We report the outward shift of the neighbours and defect formation energy of 13 nickel vacancies in crystals that contain silicon, calculated at the PET-OMat-S level with UPET.

| crystal | crystal structure | defect | mean outward shift of neighbours (Å) | defect formation energy (eV) |
|---|---|---|---|---|
| CoNiSi | half-Heusler | Ni vacancy, cell of 23 atoms | -0.338 | -0.745 |
| ZrNiRuSi2 | I-4m2 | Ni vacancy, cell of 24 atoms | -0.236 | 2.045 |
| Ni3PtSi4 | Pmc2_1 | Ni vacancy (site 1 of 3), cell of 31 atoms | -0.154 | 1.959 |
| CoNi4Si10 | Immm | Ni vacancy (site 1 of 2), cell of 29 atoms | -0.127 | 2.514 |
| CoNi2Si6 | P-3m1 | Ni vacancy, cell of 35 atoms | -0.120 | 2.504 |
| MnNi2Si | Heusler | Ni vacancy, cell of 31 atoms | -0.101 | 0.875 |
| CoNi3Si4 | Pm | Ni vacancy (site 2 of 3), cell of 31 atoms | -0.055 | 1.911 |
| CoNiSi4 | P4/mmm | Ni vacancy, cell of 23 atoms | -0.053 | 2.671 |
| Ni2Si3 | P6_3/mmc | Ni vacancy, cell of 39 atoms | -0.053 | 1.098 |
| Ni2SiGe | P2_1/m | Ni vacancy (site 1 of 2), cell of 31 atoms | -0.037 | 1.615 |
| Ni4SiGe | Pmn2_1 | Ni vacancy (site 2 of 4), cell of 23 atoms | -0.019 | 1.044 |
| Ni3RuSi8 | Pm-3m | Ni vacancy, cell of 23 atoms | -0.004 | 2.221 |
| NiRuSi | Pm | Ni vacancy (site 3 of 4), cell of 23 atoms | 0.008 | 1.312 |

The outward shift of the neighbours ranges from -0.338 Å for the Ni vacancy in CoNiSi to 0.008 Å for the Ni vacancy in NiRuSi. No clear trend links the outward shift of the neighbours to the defect formation energy within this table. The defects carry no charge, and their energies are taken relative to the pure elements as the source and sink of atoms.